The following table gives calculated values of surface energy and mean nearest-neighbour distance for 10 films that contain molybdenum. All calculations used MACE-MPA-0 and were run in MACE 0.3.16.

```
crystal       crystal structure    film  surface energy (J/m²)  mean nearest-neighbour distance (Å)
WMo(010)                   Cmmm  18.0 Å                  3.029                                 2.72
IrMo(11-20)             WC type   5.5 Å                  3.000                                 2.58
NbW2Mo3(010)               Amm2   6.8 Å                  2.963                                 2.71
TaMo2(001)                 Cmcm   6.7 Å                  2.885                                 2.70
TaMo(010)                  Cmmm   7.0 Å                  2.718                                 2.75
VPt4Mo(100)                C2/m   4.2 Å                  2.024                                 2.71
MoSiGe(010)                Cmmm  16.2 Å                  1.682                                 2.61
Mo2AsP(100)              Pmn2_1   5.0 Å                  1.675                                 2.42
MoP2(100)                  C2/m  11.1 Å                  1.499                                 2.42
MoPb2(0001)              P6_222  10.1 Å                  0.447                                 2.90
```

Knowing the mean nearest-neighbour distance of a crystal in this table says little about its surface energy.